**Calculated work function and density of states near the Fermi level of films that contain germanium**

We calculated the work function and density of states near the Fermi level of 19 films that contain germanium. The method was PBEsol, and the program was VASP 6.6.1. The structures used here come from an earlier relaxation with PBE.

| crystal | crystal structure | film | work function (eV) | DOS within 0.2 eV of the Fermi level (states/eV per atom) |
|---|---|---|---|---|
| YGe(110) | Cmcm | 12.0 Å | 2.475 | 0.66 |
| SrNi2Ge2(100) | I4/mmm | 4.2 Å | 3.707 | 0.61 |
| LiGe(110) | I4_1/a | 10.5 Å | 3.779 | 0.27 |
| Ge2Sn(10-11) | P-3m1 | 10.5 Å, H-capped | 4.169 | 0.04 |
| Ti2SiGe(010) | C2/m | 7.3 Å | 4.171 | 0.89 |
| TiGe2(001) | Fddd | 11.0 Å | 4.179 | 0.76 |
| Ti2SiGe3(100) | C2 | 6.5 Å | 4.330 | 0.68 |
| TaWSi2Ge2(100) | – | 8 Å, Ge at the surface | 4.377 | 0.69 |
| Ta2Ni5Pd5Si5Ge3(100) | – | 8 Å, Ta at the surface | 4.442 | 0.53 |
| WGe(001) | P2_13 | 12.5 Å | 4.446 | 0.59 |
| W2Si3Ge(010) | Amm2 | 9.2 Å | 4.468 | 0.55 |
| Co2SiGe(100) | C2/m | 5.8 Å | 4.496 | 0.78 |
| CoAuGe2(100) | Pmn2_1 | 3.6 Å | 4.552 | 0.61 |
| SnGeSiC(11-20) | R3m | 9.4 Å | 4.563 | 0.33 |
| NiGe(100) | Pnma | 10.8 Å | 4.699 | 0.46 |
| CoNiSiGe(100) | P2_1 | 4.6 Å | 4.778 | 0.63 |
| PtGe(100) | Pnma | 11.6 Å | 4.852 | 0.35 |
| PdIrGe(100) | P4/nmm | 5.8 Å | 4.964 | 0.81 |
| Si2GeC(11-20) | P3m1 | 5.2 Å | 5.001 | 0.50 |

We see no clear link between the work function and the density of states near the Fermi level in these data. The work function is almost equal for Co2SiGe(100) (4.496 eV) and SnGeSiC(11-20) (4.563 eV). The density of states near the Fermi level is not: 0.78 states/eV per atom for Co2SiGe(100), 0.33 states/eV per atom for SnGeSiC(11-20). Of all crystals here, Si2GeC(11-20) has the largest work function. Its value is 5.001 eV. The smallest work function belongs to YGe(110), with 2.475 eV.